Using SIESTA 5.4.2 with optB88-vdW, we calculated the volume per atom, density and effective electron mass of 14 crystals of space group C2/m, and the results are collected in the table. Unlike the other columns, the mean atomic mass comes directly from the formula, not from calculation.

| crystal | volume per atom (Å³) | density (g/cm³) | mean atomic mass (u) | electron mass (mₑ) |
|---|---|---|---|---|
| TiO2 | 12.110 | 3.65 | 26.6 | 2.0 |
| Zr2TiSiO8 | 11.175 | 4.78 | 32.2 | 1.0 |
| AlIn2Cu3O6 | 12.996 | 5.78 | 45.3 | 0.5 |
| K2BrCl | 33.018 | 2.43 | 48.4 | 0.4 |
| Sr2HfTiO6 | 12.993 | 6.36 | 49.8 | 0.7 |
| InCu7O4 | 14.650 | 5.89 | 52.0 | 0.3 |
| Sr2ZrHfO6 | 14.012 | 6.41 | 54.1 | 0.6 |
| ZnCd2Cl6 | 23.134 | 4.01 | 55.9 | 0.4 |
| Sr2HfSnO6 | 13.874 | 6.80 | 56.8 | 0.5 |
| Ta2CdO6 | 13.462 | 7.82 | 63.4 | 0.9 |
| Sr2HfPbO6 | 14.665 | 7.44 | 65.7 | 0.4 |
| NaLi2Bi3S6 | 22.882 | 5.18 | 71.3 | 0.3 |
| Na2LiBi3S6 | 23.751 | 5.08 | 72.7 | 0.2 |
| PtSnS4 | 21.737 | 5.63 | 73.7 | 0.4 |

At 2.0 mₑ, the effective electron mass of TiO2 is the largest listed. Na2LiBi3S6 sits at the other end with 0.2 mₑ. In general, a larger volume per atom goes with a smaller effective electron mass in this table. For K2BrCl (volume per atom 33.018 Å³, effective electron mass 0.4 mₑ) and InCu7O4 (volume per atom 14.650 Å³, effective electron mass 0.3 mₑ), the tendency fails: the larger volume per atom belongs to K2BrCl, yet its effective electron mass is larger. Crystals that contain titanium, 3 in all, reach a mean effective electron mass of 1.2 mₑ. The remaining ones come to 0.4 mₑ.